## Comparing point defects in crystals that contain ruthenium by change in volume per atom and distance to the site's neighbours

Below you will find 18 point defects in crystals that contain ruthenium. Their change in volume per atom and distance to the site's neighbours were calculated with PET-OMAD-S, and UPET 0.3.1 was the program used.

```
crystal      crystal structure                      defect  change in volume (%)  mean distance to neighbours (Å)
PdRuSi4                   R-3m                      25% As                  4.75                            2.735
LaRu2P2                 I4/mmm  Ba-doped, cell of 25 atoms                  2.69                            3.331
Ru2B3                 P6_3/mmc  Ga-doped, cell of 40 atoms                  2.68                            2.345
AlRu                 CsCl type  Nb-doped, cell of 32 atoms                  1.68                            2.733
Ga4CuRu                   Pmmm  Mo-doped, cell of 24 atoms                  1.49                            2.598
Al4CuRu                   R-3m  In-doped, cell of 24 atoms                  1.42                            2.814
NbAlRu2                Heusler  Cd-doped, cell of 32 atoms                  0.97                            2.721
RuB2                      Pmmn   N-doped, cell of 24 atoms                  0.63                            1.542
Ni2Ir3RuSi3               P3m1  Al-doped, cell of 36 atoms                  0.61                            2.618
Rh3Ru7                   P-6m2                    16.7% Pt                  0.61                            2.733
IrRu                      R-3m  Pt-doped, cell of 32 atoms                  0.33                            2.711
TiAlRu2                Heusler  Pt-doped, cell of 32 atoms                  0.30                            2.651
TiVRuC                   P-3m1                      25% Ir                  0.21                            2.785
RuSi                     P2_13  Al-doped, cell of 32 atoms                  0.19                            2.706
ZrRuP                     Pnma                       25% O                 -0.69                            2.654
CaRu4Sn6                 I-42m  Ga-doped, cell of 33 atoms                 -0.80                            2.620
YAlRu3Si                 P-6m2  Ti-doped, cell of 36 atoms                 -1.10                            3.245
ZrRuAs                   P-62m  Mo-doped, cell of 27 atoms                 -1.17                            2.998
```

Within this table, knowing the change in volume per atom of a crystal does not help to predict its distance to the site's neighbours in any clear way.